Mean nearest-neighbour distance and density of states near the Fermi level of sheets that contain tin

This table contains calculated values of mean nearest-neighbour distance and density of states near the Fermi level for 17 sheets that contain tin. All calculations were done in CP2K using rev-vdW-DF2.

| crystal | form | mean nearest-neighbour distance (Å) | DOS within 0.2 eV of the Fermi level (states/eV per atom) |
|---|---|---|---|
| MoSnS4 | single layer | 2.46 | 0.36 |
| MoSnSe2S2 | single layer | 2.52 | 0.58 |
| TiSn2Se5S | single layer | 2.63 | 0.25 |
| HfSnSe2S2 | single layer | 2.60 | 0.23 |
| ZrSnTe2S2 | single layer | 2.69 | 0.29 |
| HfSnTe2Se2 | single layer | 2.77 | 0.29 |
| TiSnTe2Se2 | single layer | 2.68 | 0.34 |
| NbSnS4 | 2 layers | 2.48 | 0.41 |
| TiSnTeS3 | single layer | 2.51 | 0.21 |
| TiSnSe2S2 | single layer | 2.54 | 0.23 |
| TaSnS4 | 2 layers | 2.48 | 0.40 |
| W2Sn2Te7S | single layer | 2.71 | 0.42 |
| HfSnSeS3 | single layer | 2.58 | 0.13 |
| HfSnTeS3 | single layer | 2.58 | 0.18 |
| ZrSnTe2Se2 | single layer | 2.78 | 0.30 |
| ZrSnSe2S2 | single layer | 2.64 | 0.18 |
| TiSnPTe2 | single layer | 2.73 | 0.48 |

A clear trend of the mean nearest-neighbour distance with the density of states near the Fermi level is not found for these crystals. The mean nearest-neighbour distance is largest for ZrSnTe2Se2 (2.78 Å) and smallest for MoSnS4 (2.46 Å).